Maximum gap near the Fermi level, change in volume per atom and distance to the site's neighbours for a set of point defects in crystals that contain arsenic

Calculated maximum gap near the Fermi level, change in volume per atom and distance to the site's neighbours are given for 9 point defects in crystals that contain arsenic. The calculations used LDA and were run in the unnamed code.

| crystal | crystal structure | defect | max. gap near the Fermi level (eV) | change in volume (%) | mean distance to neighbours (Å) |
|---|---|---|---|---|---|
| Al2AsP | P3m1 | S-doped, cell of 48 atoms | 0.9 | -0.3 | 2.43 |
| Ga2AsP | R3m | Si-doped, cell of 32 atoms | 0.8 | -0.3 | 2.35 |
| Al2Ga2As3P | R3m | Zn-doped, cell of 32 atoms | 1.0 | -0.3 | 2.38 |
| PdAs2 | C2/c | Au-doped, cell of 54 atoms | 0.3 | 0.4 | 2.48 |
| PdAsP | Cc | 8.33% Ag | 0.3 | 0.7 | 2.45 |
| InAs | zinc blende | Se-doped, cell of 32 atoms | 0.4 | 0.7 | 2.64 |
| GaAlAs2 | Cm | Hg-doped, cell of 24 atoms | 0.7 | 1.6 | 2.56 |
| GaAs | wurtzite | Sn-doped, cell of 48 atoms | 0.4 | 1.7 | 2.61 |
| AlGaInAs3 | Cm | Sn-doped, cell of 36 atoms | 0.4 | 1.9 | 2.62 |

The distance to the site's neighbours ranges from 2.35 Å for Si-doped Ga2AsP to 2.64 Å for Se-doped InAs. A larger distance to the site's neighbours mostly goes with a larger change in volume per atom in this set.

The tendency does not hold for Se-doped InAs compared with Sn-doped GaAs. With a larger distance to the site's neighbours (2.64 Å, against 2.61 Å for Sn-doped GaAs), Se-doped InAs has a smaller change in volume per atom, 0.7 % against 1.7 %. Splitting the table by whether the crystals contain phosphorus gives mean distances to the site's neighbours of 2.40 Å for those 4 crystals and 2.58 Å for the others.